For 9 crystals of space group P3m1, we calculated the elastic constant C33 and Poisson's ratio with PET-MAD-S 1.6, using UPET, and collect the results in the following table.

| crystal | C33 (GPa) | Poisson's ratio |
|---|---|---|
| CdHg2Se3 | 74.5 | 0.370 |
| InAuPdSn | 157.1 | 0.379 |
| ScAl2GaN4 | 309.8 | 0.310 |
| Al5In3P8 | 160.2 | 0.276 |
| CdHg2S3 | 82.3 | 0.398 |
| Al6SbAs3P2 | 149.0 | 0.263 |
| TaVN2 | 400.8 | 0.408 |
| CdHg2Te3 | 59.2 | 0.395 |
| BeHgS2 | 182.8 | 0.312 |

No clear trend links the elastic constant C33 to the Poisson's ratio in this table.

Not all of these crystals are necessarily possible to make. Calculations like these cannot settle that, and some are known only on paper.